**The band gap and volume per atom of crystals that contain calcium**

For 10 crystals that contain calcium, the band gap and volume per atom were calculated with rVV10 using the unnamed plane-wave code, and the results are collected in the following table.

| crystal | structure | band gap (eV) | volume per atom (Å³) |
|---|---|---|---|
| ThCaBr6 | Pmma | 2.1 | 29.547 |
| CaHfBr6 | Pmma | 1.0 | 27.627 |
| Ca2Al2Se5 | P-3m1 | 0.5 | 26.535 |
| CsCaLiF4 | P4/mmm | 4.1 | 19.890 |
| KCa2OsO6 | Fm-3m | 0.0 | 15.082 |
| SrCaZrSnO6 | F-43m | 3.6 | 14.053 |
| Ca2AgOsO6 | Fm-3m | 0.0 | 13.891 |
| Ca2TiRuO6 | P4/mmm | 0.0 | 11.899 |
| Ca2LiOsO6 | Fm-3m | 0.0 | 11.428 |
| CaB6 | Pm-3m | 0.0 | 10.146 |

On the whole, a larger volume per atom goes with a larger band gap in this table. For Ca2Al2Se5 and SrCaZrSnO6 the tendency does not hold. With 26.535 Å³, the volume per atom of Ca2Al2Se5 is larger than the 14.053 Å³ of SrCaZrSnO6, yet its band gap, 0.5 eV, is smaller than 3.6 eV. The 3 crystals that contain osmium have a mean band gap of 0.0 eV, the others one of 1.6 eV.